Ionisation energy, electron affinity and minimum direct gap of films with (100) faces that contain tin

Calculations with LDA in SIESTA were carried out for 8 films with (100) faces that contain tin. The table lists the resulting ionisation energy, electron affinity and minimum direct gap.

| crystal | crystal structure | film | ionisation energy (eV) | electron affinity (eV) | minimum direct gap (eV) |
|---|---|---|---|---|---|
| SnSiO4(100) | P-42_1m | 8.9 Å | 7.79 | 6.0 | 1.8 |
| SnPbTeSe(100) | P4/nmm | 8.8 Å | 4.55 | 4.1 | 0.6 |
| Ca2SnO4(100) | Pbam | 8.6 Å | 5.77 | 4.0 | 1.8 |
| Sr2TiSnO6(100) | I4/m | 8.3 Å | 6.25 | 3.8 | 2.4 |
| SiSn(100) | Pmma | 4.1 Å, H-capped | 5.04 | 3.2 | 1.9 |
| SnO2(100) | rutile | 9.5 Å | 8.14 | 6.8 | 1.4 |
| GeSnO4(100) | Cmmm | 9.8 Å | 7.90 | 7.5 | 0.4 |
| GeSn(100) | Pmna | 4.3 Å, H-capped | 4.98 | 3.5 | 1.9 |

As a rule, where the electron affinity was larger, the minimum direct gap was smaller. Sr2TiSnO6(100) and SiSn(100) went against this trend. Sr2TiSnO6(100) had the larger electron affinity of the two (3.8 eV against 3.2 eV), yet its minimum direct gap was larger: 2.4 eV against 1.9 eV. The mean electron affinity was 5.6 eV among the 5 crystals that contain oxygen and 3.6 eV among the rest. Of all entries, GeSnO4(100) had the largest electron affinity (7.5 eV) and SiSn(100) the smallest (3.2 eV).